### Minimum direct gap and maximum zone-centre phonon frequency without LO shift across crystals that contain caesium

The table below lists the minimum direct gap and maximum zone-centre phonon frequency without LO shift of 8 crystals that contain caesium, all calculated with LDA in VASP.

```json
[
  {"crystal": "Cs2Zn3TeN2", "structure": "P6/mmm", "minimum direct gap (eV)": 0.67, "max. phonon at Γ, no LO shift (cm⁻¹)": 825.1},
  {"crystal": "Cs2RbTaSe8", "structure": "I-42m", "minimum direct gap (eV)": 0.74, "max. phonon at Γ, no LO shift (cm⁻¹)": 296.6},
  {"crystal": "Cs2Nb2I3Br3", "structure": "Amm2", "minimum direct gap (eV)": 0.83, "max. phonon at Γ, no LO shift (cm⁻¹)": 293.6},
  {"crystal": "CsPbIBr2", "structure": "P4/mmm", "minimum direct gap (eV)": 1.00, "max. phonon at Γ, no LO shift (cm⁻¹)": 107.6},
  {"crystal": "Cs2ZrI5Br", "structure": "I4mm", "minimum direct gap (eV)": 1.48, "max. phonon at Γ, no LO shift (cm⁻¹)": 219.2},
  {"crystal": "CsCdCl3", "structure": "cubic perovskite", "minimum direct gap (eV)": 2.30, "max. phonon at Γ, no LO shift (cm⁻¹)": 261.3},
  {"crystal": "CsBrF", "structure": "I4/mmm", "minimum direct gap (eV)": 2.60, "max. phonon at Γ, no LO shift (cm⁻¹)": 298.4},
  {"crystal": "Cs2KYF6", "structure": "Fm-3m", "minimum direct gap (eV)": 6.83, "max. phonon at Γ, no LO shift (cm⁻¹)": 515.7}
]
```

Sorting by minimum direct gap tells little about maximum zone-centre phonon frequency without LO shift. The two look unrelated in this set. The largest minimum direct gap belongs to Cs2KYF6 (6.83 eV), the smallest to Cs2Zn3TeN2 (0.67 eV).